## Grüneisen parameter, volume per atom, density and linear thermal expansion coefficient at 300 K of crystals of four elements

This entry collects the Grüneisen parameter, volume per atom, density and linear thermal expansion coefficient at 300 K of 17 crystals of four elements. All values come from PET-OMAD-S calculations run in UPET.

| crystal | structure | Grüneisen parameter at 300 K | volume per atom (Å³) | density (g/cm³) | linear thermal expansion at 300 K (×10⁻⁶/K) |
|---|---|---|---|---|---|
| Al2InAsP2 | I-4m2 | 0.48 | 22.80 | 3.7 | 3.6 |
| LuYP2O8 | I-4m2 | 0.72 | 11.79 | 5.3 | 4.4 |
| SrCaRu4P4 | Cmmm | 0.73 | 16.70 | 6.5 | 9.4 |
| ZnCd2Te2Se | P3m1 | 0.75 | 30.10 | 5.7 | 7.5 |
| ScGa2Cu3O6 | C2/m | 0.79 | 11.45 | 5.7 | 5.2 |
| LiGa2CuTe4 | I-4 | 0.84 | 27.88 | 5.4 | 9.7 |
| Cu2ZnSnS4 | I-42m | 0.87 | 19.39 | 4.7 | 7.4 |
| BaSr3Li4P4 | C2/m | 0.98 | 22.36 | 3.4 | 12.9 |
| CaZnAsF | P4/nmm | 1.27 | 16.90 | 4.9 | 15.7 |
| K2Li2SeS | Imma | 1.32 | 22.41 | 2.5 | 28.4 |
| CaAlSiH | P3m1 | 1.41 | 16.73 | 2.4 | 17.7 |
| Na3ScIn2S6 | C2/m | 1.50 | 20.45 | 3.6 | 19.4 |
| SrLaCu4Si4 | Cmmm | 1.59 | 16.64 | 5.9 | 12.6 |
| Cs2AgSbCl6 | Fm-3m | 1.81 | 29.55 | 4.0 | 27.9 |
| Ba2ZnWO6 | Fm-3m | 1.81 | 13.27 | 7.8 | 11.5 |
| Cs2InAgCl6 | Fm-3m | 1.86 | 27.96 | 4.2 | 28.0 |
| ZrHfNi4Si4 | Cmmm | 1.92 | 13.34 | 7.7 | 10.2 |

There is a broad tendency for the Grüneisen parameter to follow the linear thermal expansion coefficient at 300 K, so that a larger linear thermal expansion coefficient at 300 K mostly comes with a larger Grüneisen parameter. Compare K2Li2SeS with ZrHfNi4Si4. The former has the larger linear thermal expansion coefficient at 300 K, 28.4 ×10⁻⁶/K against 10.2 ×10⁻⁶/K, but its Grüneisen parameter is smaller, 1.32 against 1.92. Averaged over the 4 crystals that contain phosphorus, the Grüneisen parameter is 0.73, against 1.36 for the rest. At 1.92, the Grüneisen parameter of ZrHfNi4Si4 is the largest listed, whereas that of Al2InAsP2, at 0.48, is the smallest.